# Data: net spin moment per atom and volume per atom of crystals of space group R-3m

Below are net spin moment per atom and volume per atom for 8 crystals of space group R-3m. The values were computed with PBE, using GPAW.

| crystal | net moment per atom (μB) | volume per atom (Å³) |
|---|---|---|
| CrAuO2 | 0.75 | 12.4 |
| MnPd | 2.10 | 15.2 |
| ZnNiO2 | 0.50 | 9.7 |
| YFe3 | 1.37 | 15.2 |
| FePt | 1.62 | 14.2 |
| Zr2TiAl | 0.00 | 19.9 |
| MnCoO2 | 0.50 | 10.2 |
| CrAgSe2 | 0.75 | 20.1 |

Sorting by net spin moment per atom gives no clear pattern in volume per atom.